Calculated entropy at 298 K, minimum direct gap and heat capacity at 300 K of crystals that contain magnesium

The table lists the entropy at 298 K, minimum direct gap and heat capacity at 300 K of 9 crystals that contain magnesium, as calculated at the PBEsol level with VASP.

| crystal | structure | entropy at 298 K (J/(K·mol of atoms)) | minimum direct gap (eV) | isobaric heat capacity at 300 K (J/(K·mol of atoms)) |
|---|---|---|---|---|
| Mg3ZnO4 | Pm-3m | 16.2 | 3.357 | 20 |
| MgSiS3 | R-3 | 22.3 | 1.818 | 22 |
| MgSe | wurtzite | 33.4 | 2.524 | 23 |
| Mg2TeSe | P-4m2 | 36.1 | 1.882 | 23 |
| Mg4Te3Se | P-43m | 37.5 | 2.046 | 23 |
| CaMg2As2 | P-3m1 | 30.8 | 1.584 | 24 |
| MgZnTe2 | P-4m2 | 40.2 | 1.528 | 24 |
| MgHgTeSe | R3m | 43.6 | 0.227 | 24 |
| MgZn2Te3 | I-4m2 | 40.4 | 1.449 | 24 |

Crystals with a higher heat capacity at 300 K tend to have a smaller minimum direct gap. A departure from this tendency is seen for MgSe and MgSiS3. Although the heat capacity at 300 K of MgSe (23 J/(K·mol of atoms)) is higher than that of MgSiS3 (22 J/(K·mol of atoms)), its minimum direct gap is larger, at 2.524 eV against 1.818 eV.

When the crystals are divided according to whether they contain tellurium, mean minimum direct gaps of 1.426 eV (for the 5 that do) and 2.321 eV (for the others) are found. The minimum direct gap ranges from 0.227 eV for MgHgTeSe to 3.357 eV for Mg3ZnO4.